# Computed Young's modulus and Debye temperature for crystals that contain silicon

The table lists Young's modulus and Debye temperature for 14 crystals that contain silicon. All values were calculated with MACE-MPA-0 in MACE 0.3.16.

```
crystal     structure  Young's modulus (GPa)  elastic Debye temperature (K)
SiGe9             R3m                    109                         344.72
Zn2SiGeP4          Pc                    103                         402.77
Zr6HfTaSi8         Pm                    256                         499.77
SiSn3C4         P-43m                    172                         445.26
AlCo4SiO8       F-43m                    147                         514.49
HfTaSiC           R3m                    156                         310.88
CoNiPtSi6        P3m1                    107                         345.21
VW2Si6           C2/m                    417                         635.15
NbIr2MoSi2     Pmn2_1                    269                         396.81
SiGeSn2O8        Pmmn                    254                         611.38
FeSi        CsCl type                    418                         743.91
TaNbSi           P3m1                     76                         217.47
Pt4SiGe3           Pm                    131                         254.04
NbSi2GeO8          Pm                    348                         817.09
```

The Young's modulus ranges from 76 GPa for TaNbSi to 418 GPa for FeSi. In general, the higher the Young's modulus, the higher the Debye temperature. HfTaSiC and Zn2SiGeP4 go against this. The Young's modulus of HfTaSiC is higher, 156 GPa against 103 GPa. Yet its Debye temperature is lower, 310.88 K against 402.77 K.